## Calculated band gap and lattice parameter a of crystals of space group R32

Using the unnamed code at the r2SCAN+D3(BJ) level, the band gap and lattice parameter a were obtained for 7 crystals of space group R32. They are listed below. The mean atomic mass is fixed by the formula and is not an output of the calculations.

```
crystal   band gap (eV)  mean atomic mass (u)  a (Å)
TaAl5               0.0                  52.6   4.97
InB2N3              0.0                  29.7   4.42
Al5Mo               0.0                  38.5   4.87
AlInS3              2.2                  47.6   6.31
GaInO3              2.4                  46.5   5.26
AlInO3              3.3                  38.0   5.17
LaYAl2O6            5.1                  37.8   5.30
```

The mean band gap is 3.6 eV over the 3 crystals that contain oxygen and 0.6 eV over the remainder. There is a general tendency for the lattice parameter a to increase with the band gap. The tendency does not hold for AlInO3 and AlInS3. Although AlInO3 has the larger band gap of the two (3.3 eV, 2.2 eV), its lattice parameter a of 5.17 Å is smaller than the 6.31 Å of AlInS3.